Runs with MACE-MPA-0 in MACE give the volume per atom, lattice parameter b and density of 6 crystals of space group Cmce that contain germanium shown below.

| crystal | volume per atom (Å³) | b (Å) | density (g/cm³) |
|---|---|---|---|
| GeO | 15.655 | 4.88 | 4.70 |
| CoGe2 | 14.596 | 5.65 | 7.74 |
| RuGe2 | 16.659 | 5.77 | 8.18 |
| NiGe2 | 15.391 | 5.82 | 7.33 |
| PdGe2 | 17.801 | 6.10 | 7.83 |
| PtGe2 | 17.920 | 6.13 | 10.51 |

The density ranges from 4.70 g/cm³ for GeO to 10.51 g/cm³ for PtGe2. Crystals with a larger lattice parameter b tend to have a higher density as well. Compare NiGe2 with CoGe2: the lattice parameter b of NiGe2 is larger at 5.82 Å (against 5.65 Å), but its density of 7.33 g/cm³ is lower than the 7.74 g/cm³ of CoGe2. Going down the group, each step increases the density: NiGe2 7.33 g/cm³, PdGe2 7.83 g/cm³, PtGe2 10.51 g/cm³. The density of PdGe2, 7.83 g/cm³, differs clearly from that of PtGe2, 10.51 g/cm³, although their lattice parameters b are close (6.10 Å and 6.13 Å).